Below are 10 crystals of space group Pm that contain germanium. The band gaps shown for them are rev-vdW-DF2 results from VASP. One point on the geometry. The structures come from an earlier relaxation with PBEsol. One column is different. The mean atomic mass comes from the formula, not from the calculations.

```
crystal      mean atomic mass (u)  band gap (eV)
Si5GeN8                        23          4.072
Si3Ge3N8                       30          3.132
Si2GeSn3N8                     43          1.329
CoNi3Si2Ge2                    55          0.000
GeSn5N8                        56          0.286
Si3Ge5                         56          0.216
SnGeSiC                        58          0.000
Ge3SnSe4                       82          0.000
Ge5Sn3                         90          0.000
Ge5Pb3                        123          0.000
```

4 of the crystals contain nitrogen. Their average band gap comes to 2.205 eV. The other crystals average 0.036 eV. Now compare the band gap with the mean atomic mass. Crystals whose band gap is larger mostly have a lower mean atomic mass. This is a tendency, not a strict rule. GeSn5N8 and CoNi3Si2Ge2 break the pattern. The band gap of GeSn5N8 is larger: 0.286 eV against 0.000 eV. But its mean atomic mass is higher: 56 u against 55 u.